The table lists effective electron mass, volume per atom, effective hole mass and lattice parameter c for 8 crystals of space group P1. I calculated every value with r2SCAN+D3(BJ), running the unnamed code.

```
crystal       electron mass (mₑ)  volume per atom (Å³)  hole mass (mₑ)  c (Å)
Zn4SiGe3N8                  0.24                  11.5             1.2  6.319
GaAg2BSe3S                  0.17                  20.6             0.8  6.401
Zr4Se3S5                    0.75                  21.4             0.4  6.523
ZnGa2CdCu2S6                0.17                  19.5             0.5  6.608
BeCu2GeTeSe3                0.25                  21.2             0.2  6.689
AlGa3Te10                   0.44                  32.2             0.3  8.345
GaIn2Se3                    0.13                  27.8             0.3  8.618
AsTeS2                      0.36                  29.4             0.6  8.745
```

There is a tendency for a larger lattice parameter c to come with a larger volume per atom. ZnGa2CdCu2S6 doesn't follow this. Its lattice parameter c is larger than that of GaAg2BSe3S (6.608 Å against 6.401 Å), yet its volume per atom, 19.5 Å³, is smaller than the 20.6 Å³ of GaAg2BSe3S. Of all the crystals here, AlGa3Te10 has the largest volume per atom (32.2 Å³) and Zn4SiGe3N8 the smallest (11.5 Å³). Averaged over the 3 crystals that contain tellurium, the volume per atom comes to 27.6 Å³. For the rest it is 20.2 Å³. Although Zn4SiGe3N8 and GaAg2BSe3S are nearly matched in lattice parameter c (6.319 Å and 6.401 Å), their volume per atom is quite different, 11.5 Å³ for Zn4SiGe3N8 and 20.6 Å³ for GaAg2BSe3S.